Band gap, density and mean nearest-neighbour distance across crystals that contain chlorine

The table below lists the band gap, density and mean nearest-neighbour distance of 18 crystals that contain chlorine, calculated with vdW-DF-cx in SIESTA. Mean atomic masses were not computed in this study but derived from the formulas.

\begin{tabular}{lrrrrr}
\hline
crystal & structure & band gap (eV) & density (g/cm³) & mean atomic mass (u) & mean nearest-neighbour distance (Å) \\
\hline
Ta4WN4Cl4 & P3m1 & 0.00 & 8.5 & 85 & 2.2090 \\
CrCl3 & R-3 & 1.59 & 3.0 & 40 & 2.3372 \\
NiCl2 & CdI2 type & 0.79 & 3.8 & 43 & 2.3771 \\
ZrHfCl8 & P-1 & 3.50 & 3.4 & 55 & 2.3825 \\
CoCl2 & R-3m & 0.00 & 3.6 & 43 & 2.4118 \\
Li4PCl & R-3m & 0.66 & 1.4 & 16 & 2.4695 \\
MnCl2 & R-3m & 1.79 & 3.1 & 42 & 2.5258 \\
BiClO & P4/nmm & 2.53 & 7.8 & 87 & 2.5820 \\
Ag3SCl2 & Immm & 0.00 & 6.0 & 71 & 2.6340 \\
NbSbCl & P3m1 & 0.00 & 6.2 & 83 & 2.6696 \\
Cs2InAgCl6 & Fm-3m & 0.87 & 4.0 & 70 & 2.7984 \\
Cs2LiLaCl6 & Fm-3m & 4.70 & 3.4 & 62 & 2.8233 \\
NaCl & rock salt & 5.21 & 2.1 & 29 & 2.8392 \\
CsPbCl3 & cubic perovskite & 2.03 & 4.1 & 89 & 3.0679 \\
CsRbCl2 & P-3m1 & 5.13 & 3.2 & 72 & 3.3401 \\
CsInBrCl & P4mm & 2.68 & 4.7 & 91 & 3.4131 \\
Cs3RbCl4 & Im-3m & 5.34 & 4.1 & 78 & 3.4572 \\
Cs5Br2Cl3 & Cmmm & 5.10 & 4.4 & 93 & 3.5552 \\
\hline
\end{tabular}

- The largest mean nearest-neighbour distance in the table, 3.5552 Å, is found for Cs5Br2Cl3. At the other end, Ta4WN4Cl4 has the smallest mean nearest-neighbour distance, 2.2090 Å.
- Sorting the table by mean nearest-neighbour distance shows the band gap mostly increasing along with it.
- The trend has exceptions. NbSbCl has a larger mean nearest-neighbour distance than ZrHfCl8 (2.6696 Å against 2.3825 Å), yet its band gap, 0.00 eV, is smaller than that of ZrHfCl8, 3.50 eV.
- Likewise, Ag3SCl2 has a larger mean nearest-neighbour distance than CrCl3 (2.6340 Å and 2.3372 Å), and yet the band gap is smaller for Ag3SCl2, with 0.00 eV as opposed to 1.59 eV for CrCl3.
- Compare Cs2InAgCl6 (mean nearest-neighbour distance 2.7984 Å, band gap 0.87 eV) with Cs2LiLaCl6 (mean nearest-neighbour distance 2.8233 Å, band gap 4.70 eV). The mean nearest-neighbour distance nearly agrees, while the band gap does not.